**Crystals of space group R-3m, calculated maximum atomic spin moments**

This table holds calculated maximum atomic spin moments for 13 crystals of space group R-3m. The method was PBE, and the program was FLEUR. The mean atomic mass was not computed in these runs. It is set by the composition.

```
crystal     mean atomic mass (u)  max. spin moment of an atom (μB)
EuPbTe2                      154                              6.84
NiPt                         127                              0.81
GdYSb2                       122                              6.95
MnPbO2                        74                              3.57
Co3Sn2S2                      68                              0.36
Ni2Cu5                        62                              0.18
Fe2Co3Ni3                     58                              2.73
CrCo3                         57                              1.65
CrPdO2                        48                              2.55
Mn2PCl                        44                              3.71
CrMoC2                        43                              1.74
NaRuO2                        39                              0.77
Li2NbFe3O8                    29                              3.79
```

Top of the range in maximum atomic spin moment: GdYSb2, 6.95 μB. Bottom: Ni2Cu5, 0.18 μB. The maximum atomic spin moment gives no useful guide to the mean atomic mass for these crystals. Group 1: the 3 crystals that contain nickel, mean maximum atomic spin moment 1.24 μB. Group 2: all others, mean maximum atomic spin moment 3.19 μB.